Calculated minimum optical phonon frequency and formation energy of crystals that contain chlorine

For 8 crystals that contain chlorine, the table gives the minimum optical phonon frequency and formation energy as calculated with LDA in GPAW.

\begin{tabular}{lrrr}
\hline
crystal & structure & min. optical phonon at Γ (cm⁻¹) & formation energy (eV/atom) \\
\hline
Cs2Ge2Br3Cl3 & Cm & 35.68 & -1.48 \\
Na2ICl & R-3m & 85.14 & -1.73 \\
KAuCl4 & I4/mcm & 22.52 & -1.06 \\
Na3ICl2 & P-6m2 & 59.52 & -1.76 \\
K2ICl & R-3m & 81.59 & -1.94 \\
Li6MgCl8 & Fm-3m & 122.55 & -2.04 \\
CsPbBr2Cl & P4/mmm & -46.21 & -1.56 \\
TiBrCl & P4/nmm & 25.41 & -1.22 \\
\hline
\end{tabular}

On the whole, a higher minimum optical phonon frequency goes with a lower formation energy. TiBrCl and CsPbBr2Cl depart from this pattern. The minimum optical phonon frequency is higher for TiBrCl (25.41 cm⁻¹) than for CsPbBr2Cl (-46.21 cm⁻¹), yet the formation energy of TiBrCl, at -1.22 eV/atom, is higher than the -1.56 eV/atom found for CsPbBr2Cl.

The table follows the usual convention of reporting imaginary phonon frequencies as negative values. Any such value indicates that the structure is unstable in the form considered.